Maximum atomic orbital moment, maximum atomic spin moment and density of states near the Fermi level for a set of crystals of space group P4/mmm that contain oxygen

Using r2SCAN+SOC in VASP 6.6.1, I worked out the maximum atomic orbital moment, maximum atomic spin moment and density of states near the Fermi level for 7 crystals of space group P4/mmm that contain oxygen, and these calculated values make up the table below. Prior to the calculations reported here, each structure was relaxed with r2SCAN. Unlike the other columns, the mean atomic mass comes straight from the formula rather than from the calculations.

| crystal | mean atomic mass (u) | max. orbital moment of an atom (μB) | max. spin moment of an atom (μB) | DOS within 0.2 eV of the Fermi level (states/eV per atom) |
|---|---|---|---|---|
| TaFePb2O6 | 74.72 | 0.03 | 4.077 | 0.111 |
| Ba2TaFeO6 | 60.74 | 0.04 | 3.978 | 0.153 |
| CdCoO2 | 50.84 | 0.03 | 2.685 | 0.224 |
| Sr2TaFeO6 | 50.80 | 0.03 | 3.994 | 0.144 |
| SrCaRu2O6 | 42.58 | 0.01 | 1.471 | 0.227 |
| LaTiAl2O6 | 33.67 | 0.02 | 1.030 | 0.132 |
| CaNiO2 | 32.69 | 0.06 | 0.550 | 0.477 |

In most cases a larger maximum atomic spin moment goes with a higher mean atomic mass. Sr2TaFeO6 goes against this. Its maximum atomic spin moment is larger than that of Ba2TaFeO6 (3.994 μB against 3.978 μB), yet its mean atomic mass is lower (50.80 u against 60.74 u).

If the table is split into the 3 crystals that contain tantalum and the remainder, the mean maximum atomic spin moment is 4.016 μB for the first group and 1.434 μB for the second. Looking at the maximum atomic spin moment, the two ends of the range are TaFePb2O6 at 4.077 μB and CaNiO2 at 0.550 μB. These results do not show whether all of the crystals can be made in practice, and some of them have only been proposed on paper.